Here we summarize PBEsol calculations in VASP 6.6.1 of the lattice parameter a and formation energy for 10 crystals of space group Pmm2 that contain rhenium. Note that the mean atomic mass comes from the formula alone, not from the calculations.

```
crystal    a (Å)  formation energy (eV/atom)  mean atomic mass (u)
Re3Mo     2.7589                        0.13                   164
Co5Re3    2.6076                        0.07                   107
Pd5Re3    2.7185                        0.01                   136
Ru5Re3    2.7175                       -0.04                   133
Rh5Re3    2.7057                       -0.11                   134
Ir5Re3    2.7344                       -0.15                   190
ReWP2     3.1240                       -0.32                   108
NbRe2WP4  3.1757                       -0.51                    97
NbReP2    3.2162                       -0.68                    85
ReMoO6    3.7667                       -1.83                    47
```

Of all the crystals listed, ReMoO6 has the largest lattice parameter a (3.7667 Å) and Co5Re3 the smallest (2.6076 Å). In general, crystals with a higher formation energy have a smaller lattice parameter a, although the relation is only approximate. One exception is Re3Mo, with a formation energy of 0.13 eV/atom and a lattice parameter a of 2.7589 Å, compared with Rh5Re3, with a formation energy of -0.11 eV/atom and a lattice parameter a of 2.7057 Å. Its formation energy is higher, but its lattice parameter a is larger.